Set: 17 point defects in crystals that contain silicon. Quantities: change in volume per atom and distance to the site's neighbours. Source: SevenNet-l3i5 calculations in SevenNet.

| crystal | crystal structure | defect | change in volume (%) | mean distance to neighbours (Å) |
|---|---|---|---|---|
| SiSn3O8 | R-3 | Cl-doped, cell of 24 atoms | 12.5 | 2.433 |
| Si3Ge2SnN8 | Pm | Hf-doped, cell of 28 atoms | 4.9 | 2.037 |
| SiO2 | rutile | Cd-doped, cell of 48 atoms | 4.9 | 2.093 |
| Ge2SiN4 | P2_1/m | In-doped, cell of 28 atoms | 4.1 | 2.068 |
| TiPdPt2Si4 | Pm | 12.5% Sb | 3.8 | 2.778 |
| Si4GeSn3 | Cm | Bi-doped, cell of 32 atoms | 2.6 | 2.773 |
| Si3N4 | I-43d | Ga-doped, cell of 28 atoms | 2.1 | 1.925 |
| TiSiO4 | C2 | Al-doped, cell of 36 atoms | 1.7 | 1.748 |
| Si9Ge | I-4m2 | 5.56% Ga | 1.4 | 2.440 |
| Si3GeSn4 | Pm | 25% Sb | 1.1 | 2.720 |
| Cu2HgSiTe4 | I-42m | Br-doped, cell of 32 atoms | 1.1 | 3.018 |
| CoNiSi4 | R-3m | Ge-doped, cell of 24 atoms | 0.9 | 2.569 |
| Co2NiSi6 | P-3m1 | 4.17% As | 0.9 | 2.356 |
| Co3PdSi4 | R3 | 6.25% Ga | 0.8 | 2.664 |
| Si7C | R3 | P-doped, cell of 32 atoms | −0.4 | 1.830 |
| Si3Ge2C | Imm2 | 16.7% Ga, +1.6% biaxial strain in the (001) plane | −0.5 | 2.176 |
| Si2Ge3Sn | Cm | B-doped, cell of 36 atoms | −2.6 | 2.126 |

The change in volume per atom spans from −2.6 % for B-doped Si2Ge3Sn to 12.5 % for Cl-doped SiSn3O8. In this set, the change in volume per atom does not follow the distance to the site's neighbours. The 3 crystals that contain oxygen have a mean change in volume per atom of 6.4 %. The rest average 1.4 %.